For 12 single layers, the mean nearest-neighbour distance and work function were calculated with SIESTA 5.4.2 at the PW91 level and are given in the table.

| crystal | mean nearest-neighbour distance (Å) | work function (eV) |
|---|---|---|
| GeSe2 | 2.62 | 5.67 |
| WMoTe4 | 2.78 | 4.50 |
| TaNbPdS6 | 2.43 | 5.52 |
| CdO | 2.30 | 4.56 |
| ZrTiTaS6 | 2.48 | 5.45 |
| ZrVSe2S2 | 2.50 | 5.71 |
| VPtSe2S2 | 2.46 | 5.55 |
| C | 1.44 | 4.49 |
| LaI2 | 3.41 | 3.98 |
| NbWS4 | 2.44 | 6.04 |
| GePb3Se7S | 2.73 | 5.96 |
| ZrSnSe4 | 2.74 | 6.11 |

Comparing the work function with the mean nearest-neighbour distance for these crystals gives no clear relation. Of all crystals in the table, ZrSnSe4 has the largest work function, at 6.11 eV. LaI2 has the smallest, at 3.98 eV. Averaged over the 5 crystals that contain selenium, the work function is 5.80 eV, compared with 4.93 eV for the remaining crystals.